# Crystals of the Cu3Au type: mean nearest-neighbour distance and density

The following table covers 10 crystals of the Cu3Au type and gives their mean nearest-neighbour distance and density as calculated with LDA in SIESTA.

| crystal | mean nearest-neighbour distance (Å) | density (g/cm³) |
|---|---|---|
| NiIr3 | 2.644 | 20.172 |
| CrIr3 | 2.651 | 19.816 |
| AgIr3 | 2.727 | 19.810 |
| NbIr3 | 2.731 | 19.302 |
| AgMo3 | 2.776 | 10.862 |
| CuAu3 | 2.790 | 17.688 |
| NbW3 | 2.839 | 16.540 |
| CaSn3 | 3.291 | 6.526 |
| BaSn3 | 3.447 | 7.076 |
| SrLi3 | 3.455 | 1.543 |

At 3.455 Å, the mean nearest-neighbour distance of SrLi3 is the largest in the set. NiIr3 has the smallest, 2.644 Å. The density and the mean nearest-neighbour distance mostly move in opposite directions across the table. One exception is CuAu3 compared with AgMo3. Its density is higher (17.688 g/cm³ against 10.862 g/cm³), while its mean nearest-neighbour distance is larger (2.790 Å against 2.776 Å).